## Density and mean nearest-neighbour distance of crystals that contain carbon: calculated values

Listed below are 15 crystals that contain carbon together with their density and mean nearest-neighbour distance. These quantities were computed with PET-OMAD-S, and the calculations were run in UPET 0.3.1. The mean atomic mass given in the table is not a result of the calculations. It follows directly from the chemical formula.

```
crystal             density (g/cm³)  mean nearest-neighbour distance (Å)  mean atomic mass (u)
CO2 (Fd-3m)                   2.351                                1.362                  14.7
Si4C (C2/m)                   2.572                                2.068                  24.9
CO2 (Ima2)                    2.637                                1.385                  14.7
MoSiC2 (Ima2)                 5.336                                1.918                  37.0
VInC2 (R3m)                   5.785                                1.940                  47.4
Zr3C2 (R3m)                   6.402                                2.259                  59.5
MoC (zinc blende)             7.154                                2.011                  54.0
ZrNbCN (P4mm)                 7.587                                2.214                  52.5
Zr4WC5 (R-3m)                 8.363                                2.285                  60.9
Ti2PbC (P6_3/mmc)             8.598                                2.351                  78.7
Ta3AlC2 (P6_3/mmc)           12.572                                2.289                  99.0
Hf2CN (P4/mmm)               13.488                                2.275                  95.7
Hf3WC4 (P4/mmm)              13.676                                2.224                  95.9
WC (Cmcm)                    14.565                                2.129                  97.9
WC (rock salt)               15.817                                2.174                  97.9
```

The mean nearest-neighbour distance ranges from 1.362 Å for CO2 (Fd-3m) to 2.351 Å for Ti2PbC. The mean atomic mass and the mean nearest-neighbour distance vary largely in the same direction: a higher mean atomic mass usually coincides with a larger mean nearest-neighbour distance. A counterexample is provided by WC (Cmcm) and Zr4WC5. With a mean atomic mass of 97.9 u, WC (Cmcm) exceeds the 60.9 u of Zr4WC5 in this respect, yet its mean nearest-neighbour distance is smaller: 2.129 Å, as opposed to 2.285 Å for Zr4WC5.